The table lists the Debye temperature, density and shear modulus of 6 crystals that contain phosphorus, calculated with MACE-MPA-0 in MACE.

```
crystal   structure  elastic Debye temperature (K)  density (g/cm³)  shear modulus (GPa)
MnP2O6        P-31m                         728.11             4.09                89.36
FeMoAsP        P3m1                         478.64             7.68                92.42
AlB4AsP4       Imm2                         603.15             3.31                62.19
ZnAlPSe         R3m                         347.21             3.81                32.57
Mg3Sb2P4      P-43m                         236.36             3.18                13.68
Pt3P2Se2      I2_13                         174.45             8.34                18.09
```

- In most cases, a higher shear modulus goes with a higher Debye temperature.
- FeMoAsP and MnP2O6 run against this tendency: FeMoAsP has the higher shear modulus (92.42 GPa against 89.36 GPa), yet its Debye temperature is lower (478.64 K against 728.11 K).
- Of the crystals listed, MnP2O6 has the highest Debye temperature (728.11 K) and Pt3P2Se2 the lowest Debye temperature (174.45 K).